The table lists substitution energy and change in volume per atom for 12 point defects in crystals that contain tin, all calculated with PBE in CP2K.

```
crystal,crystal structure,defect,substitution energy (eV),change in volume (%)
Ge15Sn,Cm,"B-doped, cell of 32 atoms",0.978,-3.43
SiGe2Sn,P3m1,"B-doped, cell of 36 atoms",1.269,-2.46
GeSn,zinc blende,"Ga-doped, cell of 32 atoms",-0.092,-1.47
RbSn2AsBr2,P-6m2,"Cl-doped, cell of 24 atoms",-0.273,-0.90
Ge2SnTe2Se,P3m1,"Cl-doped, cell of 24 atoms",0.087,-0.84
SnSeS,Imma,"Sb-doped, cell of 24 atoms",0.762,-0.02
SnPbSeS,Pmm2,"Cl-doped, cell of 32 atoms",-0.306,0.42
CaSnO3,cubic perovskite,"Sr-doped, cell of 40 atoms",-0.537,0.45
Hf2GeSnO8,Immm,"Ta-doped, cell of 36 atoms",2.170,0.49
Sn3N4,P31c,"C-doped, cell of 28 atoms",2.580,0.60
SnO2,Pa-3,"In-doped, cell of 24 atoms",1.464,1.21
SiGe4Sn3,P3m1,"Sb-doped, cell of 32 atoms",-0.090,2.10
```

Across these crystals, substitution energy and change in volume per atom do not follow each other in any evident way. For the defect energies, atoms are exchanged with the pure elements and the defects are neutral.